# Volume per atom, transverse speed of sound, longitudinal speed of sound and shear modulus for a set of crystals that contain tungsten

The volume per atom, transverse speed of sound, longitudinal speed of sound and shear modulus in the following table were computed in UPET 0.3.1 with PET-OMAD-S, for 12 crystals that contain tungsten.

```
crystal,volume per atom (Å³),transverse speed of sound (km/s),longitudinal speed of sound (km/s),shear modulus (GPa)
WSiGe (I4mm),14.14,3.7,6.02,152.99
WMo2O9 (P-3m1),13.68,4.7,8.48,117.29
WTeO6 (P4/mmm),14.34,4.4,7.36,114.32
Ag3Ir3W4Mo2 (Pm),15.14,2.5,4.96,107.62
NbW4 (I4/mmm),16.04,2.5,4.82,103.23
Cr3W (Fm-3m),12.37,2.9,5.88,98.46
RuWMo2 (Heusler),15.04,2.5,5.42,80.59
Nb2WMo2 (R-3m),16.22,2.6,5.28,75.84
RuWSi (half-Heusler),15.94,2.4,5.42,62.68
TiAl7Rh3W (P312),14.63,3.0,5.70,60.25
Ta5W4Mo (P4/mmm),16.48,1.8,4.19,58.32
TiWO5 (Pmn2_1),13.07,3.0,6.19,51.79
```

Ta5W4Mo has the largest volume per atom in the table, 16.48 Å³, and Cr3W the smallest, 12.37 Å³. The volume per atom and the longitudinal speed of sound mostly move in opposite directions here: when the volume per atom is larger, the longitudinal speed of sound tends to be lower. Compare WTeO6 and Cr3W: the volume per atom is larger for WTeO6 (14.34 Å³, against 12.37 Å³), but the longitudinal speed of sound is higher (7.36 km/s, against 5.88 km/s). If you separate the 3 crystals that contain oxygen from the others, the mean volume per atom comes to 13.70 Å³ for them and 15.11 Å³ for the rest.